Table of lattice parameter a and elastic constant C12 for crystals of the CsCl type

Using vdW-DF-C09 in SIESTA, we calculate the lattice parameter a and elastic constant C12 for each of 11 crystals of the CsCl type. The table shows the values.

```
crystal   a (Å)  C12 (GPa)
LiLa     3.8100       23.0
LaAg     3.7190       63.7
LaAu     3.6828       74.7
LaZn     3.6780       55.3
AgPb     3.5894       67.6
LaCu     3.5513       50.3
AgSn     3.5099       81.5
InAg     3.4410       79.4
CdAg     3.3082       99.1
WMo      3.1512      196.8
ZnAg     3.1168      122.7
```

As a tendency, the table pairs a larger lattice parameter a with a lower elastic constant C12. The tendency does not hold for LaAu and LaCu. Although LaAu has the larger lattice parameter a of the two, 3.6828 Å against 3.5513 Å, its elastic constant C12 of 74.7 GPa is higher than the 50.3 GPa of LaCu. LiLa gives the lowest elastic constant C12 we find in this table, 23.0 GPa, while WMo gives the highest elastic constant C12, 196.8 GPa.